Listed below are 6 crystals with the hcp structure. For each, the elastic constant C33, elastic constant C13, elastic constant C44 and lattice parameter a were obtained by calculation with PBEsol in SIESTA 5.4.2.

```
crystal,C33 (GPa),C13 (GPa),C44 (GPa),a (Å)
Ru,701,191.6,203,2.696
Pt,382,194.6,19,2.732
Pd,311,152.0,33,2.723
Hf,214,78.6,52,3.154
Pb,64,33.0,7,3.460
Li,37,3.1,6,3.031
```

- Crystals with a higher elastic constant C33 tend to have a smaller lattice parameter a.
- A counterexample is provided by Pt and Pd. The elastic constant C33 is 382 GPa for Pt and 311 GPa for Pd, so that of Pt is higher. The lattice parameter a is 2.732 Å for Pt and 2.723 Å for Pd, so that of Pt is larger.
- Of all crystals listed, Pb has the largest lattice parameter a (3.460 Å) and Ru the smallest (2.696 Å).